Crystals of three elements: mean nearest-neighbour distance and density

In this experiment 15 crystals of three elements were calculated with GFN1-xTB in tblite 0.8.0, and their mean nearest-neighbour distance and density are set out below. The mean atomic mass is not a calculated result. It follows directly from the chemical formula.

| crystal | mean nearest-neighbour distance (Å) | density (g/cm³) | mean atomic mass (u) |
|---|---|---|---|
| V6CN5 (P2/m) | 2.019 | 6.40 | 32.31 |
| Ti7C2N5 (C2/m) | 2.087 | 5.41 | 30.65 |
| Ti2CN (P3m1) | 2.094 | 5.30 | 30.44 |
| Si5Sn2C (P-42m) | 2.213 | 3.93 | 48.73 |
| Al6P5N (C222) | 2.270 | 2.30 | 27.56 |
| Al4AsP3 (Cm) | 2.391 | 2.67 | 34.47 |
| Al3GaP4 (P-43m) | 2.407 | 2.63 | 34.32 |
| Al4SbP3 (P-43m) | 2.409 | 3.03 | 40.33 |
| W3MoS8 (Cm) | 2.419 | 7.35 | 75.33 |
| W2Se3S (P-6m2) | 2.486 | 9.61 | 106.11 |
| SiGe6Sn (Cm) | 2.488 | 4.85 | 72.82 |
| Si4Ge3Sn3 (Imm2) | 2.495 | 4.46 | 68.64 |
| Ga7SbAs6 (I-4m2) | 2.514 | 5.07 | 75.67 |
| AlIn6P7 (R3m) | 2.540 | 4.29 | 66.62 |
| TaMo3Se8 (P-6m2) | 2.581 | 7.68 | 91.71 |

The largest mean nearest-neighbour distance belongs to TaMo3Se8 (2.581 Å) and the smallest to V6CN5 (2.019 Å). Sorting the table by mean atomic mass shows the mean nearest-neighbour distance increasing for the most part. W2Se3S and AlIn6P7 do not fit the pattern. With 106.11 u, W2Se3S has a higher mean atomic mass than AlIn6P7 with 66.62 u, yet the mean nearest-neighbour distance of W2Se3S (2.486 Å) is smaller than that of AlIn6P7 (2.540 Å).